Crystals of space group P1 that contain molybdenum: lattice parameter c, lattice parameter b and mean nearest-neighbour distance

The lattice parameter c, lattice parameter b and mean nearest-neighbour distance were calculated for 6 crystals of space group P1 that contain molybdenum. The method is r2SCAN. The program is VASP 6.6.1. The mean atomic mass is not a calculated result. It follows from the formula.

```
crystal       mean atomic mass (u)  c (Å)  b (Å)  mean nearest-neighbour distance (Å)
Nb2PtIrW2Mo2                 141.6  5.068   5.04                                 2.57
V2WMoO8                       42.5  5.501   5.47                                 1.91
WMoS3O                        65.3  6.560   6.17                                 2.20
Re2MoSe4                     112.0  6.732   6.73                                 2.53
TaNbMo2As8                    88.8  7.032   6.76                                 2.59
W2MoTeO12                     49.0  7.449   7.38                                 1.83
```

If the crystals are sorted by the lattice parameter b, they are also sorted by the lattice parameter c. This holds for all of them. The lattice parameter b is largest for W2MoTeO12 (7.38 Å) and smallest for Nb2PtIrW2Mo2 (5.04 Å).